Calculated maximum atomic spin moment and formation energy for crystals of space group R-3

We calculated maximum atomic spin moment and formation energy for 8 crystals of space group R-3 with PBEsol, running SIESTA 5.4.2. The values follow.

```
crystal,max. spin moment of an atom (μB),formation energy (eV/atom)
TiMnF6,4.539,-3.2551
MnNiF6,2.761,-2.3011
Cr3FeS8,2.301,-0.7813
Ti3VS6,1.544,-1.4928
Ba2SrRuO6,1.144,-2.4239
Ba2SrRuS6,1.050,-1.3588
Ba2SrRuSe6,0.961,-1.1470
FeCo3S8,0.629,-0.7247
```

The maximum atomic spin moment is largest for TiMnF6 and smallest for FeCo3S8. Where the maximum atomic spin moment is larger, the formation energy is mostly lower. An exception is Cr3FeS8. Its maximum atomic spin moment, 2.301 μB, is larger than that of Ba2SrRuO6, 1.144 μB, but its formation energy, −0.7813 eV/atom, is higher than the −2.4239 eV/atom of Ba2SrRuO6. For the 3 crystals that contain strontium, the maximum atomic spin moment averages 1.052 μB. The remaining crystals average 2.355 μB.